The table below lists the gap between filled and empty levels and change in volume per atom of 10 point defects in crystals that contain cadmium. All values were calculated with optB88-vdW using SIESTA.

| crystal | crystal structure | defect | gap between filled and empty levels (eV) | change in volume (%) |
|---|---|---|---|---|
| MgZnCdS3 | P3m1 | Hg-doped, cell of 36 atoms | 1.49 | 0.05 |
| CdSiP2 | I-42d | Mo-doped, cell of 40 atoms | 0.62 | -0.87 |
| Cd6Se5S | P3m1 | Te-doped, cell of 36 atoms | 0.52 | 1.10 |
| ZnCdHgS3 | P3m1 | Mn-doped, +2% biaxial strain in the (0001) plane, cell of 24 atoms | 0.42 | 0.00 |
| CdHgS2 | R3m | Zn-doped, cell of 28 atoms | 0.39 | -1.94 |
| Zn2Cd3Te5 | Imm2 | 20% Cl | 0.00 | -2.86 |
| CdO | zinc blende | Al-doped, cell of 32 atoms | 0.00 | -2.88 |
| ZnCdO2 | P3m1 | In-doped, cell of 36 atoms | 0.00 | 0.52 |
| MgZn2CdS4 | R3m | Al-doped, cell of 32 atoms | 0.00 | 1.39 |
| CdZnS2 | P3m1 | 25% Sb | 0.00 | 0.55 |

The values of the gap between filled and empty levels are scattered without apparent order when they are set against the change in volume per atom.